## Exercise: comparing band gap and effective electron mass across crystals of space group R3m

The values in the table are not measured but calculated: band gap and effective electron mass for 14 crystals of space group R3m, obtained with mBJ in VASP. Before these calculations, the structures were relaxed with a different method, PBE. Keep in mind that the mean atomic mass needs no calculation of this kind, since the formula alone fixes it.

```
crystal      mean atomic mass (u)  band gap (eV)  electron mass (mₑ)
ZnHgTeSe                   118.14            0.5                 0.1
HgPbTeSe                   153.59            0.7                 0.1
GaInP2                      61.62            1.5                 0.1
Mg2Zn3Te4Se                 83.41            1.8                 0.2
Sc2GaIn2N5                  45.93            2.6                 0.3
GeSe                        75.80            0.7                 0.3
Zn5Cd2O7                    47.41            1.6                 0.3
Mg2Zn3O5                    32.47            3.1                 0.4
Al3InP4                     39.96            1.9                 0.4
Si4GeC5                     24.50            2.8                 0.4
LiGaS2                      35.20            2.5                 0.5
RbLiTa2O6                   55.03            3.9                 0.8
CsRbCl2O6                   38.53            7.1                 2.0
HfTiPb2O6                   73.68            3.3                 2.0
```

Crystals with a larger effective electron mass mostly have a larger band gap as well. Not every pair follows this. Although GeSe has a larger effective electron mass than Mg2Zn3Te4Se (0.3 mₑ against 0.2 mₑ), its band gap is smaller (0.7 eV against 1.8 eV). In this set, no crystal has a band gap above that of CsRbCl2O6 (7.1 eV), and none has one below that of ZnHgTeSe (0.5 eV).